# Calculated Fermi velocity, density and mean nearest-neighbour distance of crystals that contain iridium

Calculations with vdW-DF-C09, carried out in SIESTA 5.4.2, give the Fermi velocity, density and mean nearest-neighbour distance of the 9 crystals that contain iridium listed below. Derived from the formula alone, the mean atomic mass is not a calculated result.

| crystal | mean Fermi velocity (×10⁵ m/s) | density (g/cm³) | mean atomic mass (u) | mean nearest-neighbour distance (Å) |
|---|---|---|---|---|
| PtIr (R-3m) | 4.851 | 22.0 | 194 | 2.738 |
| TaIr3 (Cu3Au type) | 6.132 | 21.3 | 189 | 2.752 |
| VIr3 (Cu3Au type) | 4.790 | 19.0 | 157 | 2.687 |
| ScIr3 (Cu3Au type) | 4.248 | 17.4 | 155 | 2.756 |
| CuIr (Cmmm) | 3.815 | 16.0 | 128 | 2.566 |
| InCuAgIr (Pmmm) | 6.756 | 12.7 | 120 | 2.752 |
| AlIr (CsCl type) | 4.417 | 13.4 | 110 | 2.601 |
| Cu2Ir (CdI2 type) | 4.342 | 14.1 | 106 | 2.543 |
| Co2NiIr (Pmm2) | 2.474 | 13.3 | 92 | 2.497 |

The mean nearest-neighbour distance spans from 2.497 Å for Co2NiIr up to 2.756 Å for ScIr3. A tendency can be seen for the mean atomic mass to be higher in crystals whose mean nearest-neighbour distance is larger.

Compared with PtIr, ScIr3 has the larger mean nearest-neighbour distance (2.756 Å against 2.738 Å). Even so, its mean atomic mass is lower: 155 u against 194 u. In the comparison of InCuAgIr with VIr3, the tendency is broken once more. Here InCuAgIr has the larger mean nearest-neighbour distance of the two, at 2.752 Å against 2.687 Å, whereas its mean atomic mass of 120 u is lower than the 157 u of VIr3.